## Films with (100) faces: computed ionisation energy and electron affinity

The table below lists the ionisation energy and electron affinity of 19 films with (100) faces, calculated with PBEsol in the unnamed code.

| crystal | crystal structure | film | ionisation energy (eV) | electron affinity (eV) |
|---|---|---|---|---|
| ScHfTaO6(100) | P4_2nm | 4.8 Å | 7.744 | 3.713 |
| BiVO4(100) | I4_1/amd | 11.0 Å | 7.444 | 4.966 |
| HfO2(100) | P2_1/c | 5.0 Å | 7.362 | 3.765 |
| GaInO3(100) | C2/m | 19.1 Å | 6.707 | 4.971 |
| MgZn4O5(100) | I-4 | 7.2 Å | 6.007 | 4.699 |
| Sr2TaGaO6(100) | I4/m | 11.1 Å | 5.937 | 2.640 |
| SrHfO3(100) | Pnma | 11.6 Å | 5.889 | 2.148 |
| Mg2ZnCdSe4(100) | I-42m | 8.9 Å | 5.870 | 5.421 |
| Al3In2P5(100) | Imm2 | 4.0 Å | 5.840 | 3.865 |
| ZnHgSe2(100) | Pna2_1 | 14.3 Å | 5.464 | 4.769 |
| PbSbS2Br(100) | C2/m | 13.7 Å | 5.300 | 4.311 |
| Ag3PSe4(100) | Pmn2_1 | 15.7 Å | 5.227 | 4.458 |
| CuSbS2(100) | Pnma | 9.0 Å | 5.129 | 4.812 |
| Zn2GeSnAs4(100) | I-4 | 14.4 Å | 5.008 | 4.572 |
| Ag2S(100) | P4_32_12 | 4.5 Å | 4.944 | 4.450 |
| Al2GaInN4(100) | I-4 | 6.8 Å | 4.782 | 4.609 |
| AlIn2Sb2As(100) | Imm2 | 8.8 Å | 4.736 | 3.936 |
| Sr2MgB2O6(100) | C2/m | 3.9 Å | 4.162 | 1.423 |
| K4IrO4(100) | I4/m | 11.7 Å | 1.551 | 1.400 |

No consistent tendency linking electron affinity to ionisation energy can be made out from these data. In terms of electron affinity, Mg2ZnCdSe4(100) comes out on top with 5.421 eV, and K4IrO4(100) at the bottom with 1.400 eV. Of the crystals listed, 3 contain strontium. Their mean electron affinity is 2.070 eV, against 4.295 eV for the remainder.